## Elastic constant C11 and minimum optical phonon frequency across crystals that contain cadmium

For 14 crystals that contain cadmium, we calculated the elastic constant C11 and minimum optical phonon frequency with MACE-MPA-0 in MACE 0.3.16, and the results are gathered in the table below.

| crystal | structure | C11 (GPa) | min. optical phonon at Γ (cm⁻¹) |
|---|---|---|---|
| Cd5TeSe4 | I-4m2 | 59.8 | 31.0 |
| Li6In5Cd | P3m1 | 67.3 | 29.7 |
| BaCd3Te4 | Pm-3m | 69.2 | −53.6 |
| CaCd2SbP | P3m1 | 73.1 | 60.3 |
| CdZnS2 | P3m1 | 84.8 | 54.1 |
| Li4CdRh2Pb | R3m | 106.2 | 48.0 |
| Cd6Mo | Fm-3m | 108.6 | 43.9 |
| MgCdCuO3 | P3m1 | 138.7 | 28.2 |
| GaCd2Ni3 | P4/mmm | 140.1 | 79.2 |
| TiCdNiCu | P4mm | 142.3 | 93.8 |
| Zn4CdCoAu2 | R-3m | 155.7 | 39.9 |
| HfCdAs2O8 | I-4m2 | 204.4 | 84.7 |
| HfCdB2O6 | R-3 | 259.7 | 115.8 |
| ZnCdGe2O6 | R3 | 277.7 | 85.3 |

HfCdB2O6 has the highest minimum optical phonon frequency of the table, 115.8 cm⁻¹. At the other end is BaCd3Te4, with −53.6 cm⁻¹. Crystals with a higher minimum optical phonon frequency mostly have a higher elastic constant C11 as well, although this is a tendency rather than a strict rule. An exception appears with CaCd2SbP and MgCdCuO3. The elastic constant C11 of CaCd2SbP is lower (73.1 GPa, against 138.7 GPa for MgCdCuO3), even though CaCd2SbP has the higher minimum optical phonon frequency (60.3 cm⁻¹, against 28.2 cm⁻¹). Likewise, CdZnS2 and Zn4CdCoAu2 do not follow the tendency. With 54.1 cm⁻¹, the minimum optical phonon frequency of CdZnS2 is higher than the 39.9 cm⁻¹ of Zn4CdCoAu2, but its elastic constant C11 of 84.8 GPa is lower than the 155.7 GPa found for Zn4CdCoAu2. The mean minimum optical phonon frequency is 78.5 cm⁻¹ among the 4 crystals that contain oxygen and 42.6 cm⁻¹ among the rest.

In the table of phonon frequencies, a negative entry stands for an imaginary frequency. Such a value tells us that the structure is not stable in this form.